The table lists the mean nearest-neighbour distance, effective hole mass and minimum direct gap of 17 crystals of four elements, calculated with PBEsol in VASP 6.6.1.

\begin{tabular}{lrrrr}
\hline
crystal & structure & mean nearest-neighbour distance (Å) & hole mass (mₑ) & minimum direct gap (eV) \\
\hline
Cs2Sn2Br3Cl3 & Pmm2 & 2.991 & 0.045 & 0.4 \\
ZnCd2Te2Se & I-4m2 & 2.647 & 0.141 & 0.6 \\
Ca6SbPN2 & P4/mmm & 2.555 & 0.179 & 0.5 \\
BeCd4Te3Se2 & Imm2 & 2.628 & 0.184 & 0.7 \\
Al4GaInAs6 & P3m1 & 2.467 & 0.220 & 0.6 \\
GaInCu2S4 & I-4 & 2.303 & 0.229 & 0.4 \\
ZnCu2GeS4 & I-4 & 2.268 & 0.333 & 0.6 \\
Al7SbAs2P4 & Cm & 2.401 & 0.348 & 0.6 \\
Sc4GaIn3N8 & Pm & 2.217 & 0.521 & 1.2 \\
AlGa2Ag3S6 & P31c & 2.405 & 0.575 & 1.2 \\
LaYSc2O6 & P4/mmm & 2.165 & 0.693 & 2.5 \\
K2Hg3Si2S8 & C2 & 2.327 & 0.770 & 2.0 \\
Mg3ScGaO6 & R3m & 1.967 & 1.206 & 2.7 \\
NaLaZr2O6 & Amm2 & 2.127 & 1.436 & 3.6 \\
Y2Al3B3N8 & Pm & 1.740 & 1.467 & 1.3 \\
Hf2TiSnO8 & Immm & 2.007 & 1.845 & 1.9 \\
LaSc2BiO6 & R32 & 2.130 & 3.040 & 1.8 \\
\hline
\end{tabular}

Among the 5 crystals that contain oxygen, the minimum direct gap averages 2.5 eV, and among the others it averages 0.8 eV. As a rule, a larger effective hole mass goes with a larger minimum direct gap, though not in every case. Compare GaInCu2S4 (effective hole mass 0.229 mₑ, minimum direct gap 0.4 eV) with ZnCd2Te2Se (effective hole mass 0.141 mₑ, minimum direct gap 0.6 eV). The effective hole mass is larger for GaInCu2S4, but the minimum direct gap is smaller, contrary to the tendency. These calculations say nothing about whether each crystal can be made. Some of the crystals exist only on paper.